### Crystals that contain silicon: mean nearest-neighbour distance and density

For 17 crystals that contain silicon, the table gives the mean nearest-neighbour distance and density that VASP yields at the r2SCAN level. Unlike the other columns, the mean atomic mass depends only on the formula.

| crystal | mean nearest-neighbour distance (Å) | density (g/cm³) | mean atomic mass (u) |
|---|---|---|---|
| Mg8SiGe3 (Pm-3m) | 2.75 | 2.85 | 36.7 |
| BaSi2 (R-3m) | 2.74 | 4.05 | 64.5 |
| Sr3SiO (Pm-3m) | 2.73 | 3.98 | 61.4 |
| Zr3Nb5Si8 (Pm) | 2.53 | 6.19 | 60.2 |
| ZrCuSiP (P4/nmm) | 2.51 | 5.83 | 53.5 |
| ZrTi2VSi8 (Amm2) | 2.49 | 4.41 | 38.5 |
| NiPt3Si4 (Pm) | 2.37 | 10.96 | 94.5 |
| Ni6Pd2SiGe7 (Pm) | 2.35 | 8.26 | 68.8 |
| Co3NiSi3Ge (R3) | 2.31 | 7.40 | 49.0 |
| Co3Ni2Si10 (Immm) | 2.28 | 5.05 | 38.3 |
| TaSi2B (P3m1) | 2.28 | 7.50 | 62.0 |
| Ni8Si7Ge (Cm) | 2.27 | 6.35 | 46.2 |
| Ta4SiC3 (P6_3/mmc) | 2.27 | 13.16 | 98.5 |
| Ta3NbSiC3 (Immm) | 2.25 | 11.55 | 87.5 |
| Si4GeSn2C5 (Cm) | 1.99 | 4.94 | 40.2 |
| NbSi6C7 (R3m) | 1.90 | 3.77 | 24.7 |
| TiSi2Ge4SnO16 (Pmm2) | 1.84 | 5.64 | 32.1 |

A higher mean atomic mass tends to go with a higher density in this set. One exception involves BaSi2 and Ni8Si7Ge. The mean atomic mass of BaSi2 is higher (64.5 u against 46.2 u), but its density is lower (4.05 g/cm³ against 6.35 g/cm³). Density divides mean atomic mass by volume per atom. For BaSi2 the volume per atom is 26.47 Å³, for Ni8Si7Ge it is 12.07 Å³, and this extra room makes BaSi2 the less dense of the two even though its atoms are heavier. Sr3SiO and TiSi2Ge4SnO16 likewise break the pattern. Sr3SiO shows the higher mean atomic mass, 61.4 u compared with 32.1 u, but its density is lower, at 3.98 g/cm³ compared with 5.64 g/cm³ for TiSi2Ge4SnO16. With a volume per atom of 25.64 Å³ against 9.43 Å³, the atoms of Sr3SiO take up more room than those of TiSi2Ge4SnO16. This outweighs their greater mass and makes Sr3SiO the less dense crystal. The density reaches its maximum for Ta4SiC3 (13.16 g/cm³) and its minimum for Mg8SiGe3 (2.85 g/cm³). The mean density reaches 10.74 g/cm³ among the 3 crystals that contain tantalum and 5.69 g/cm³ among the rest.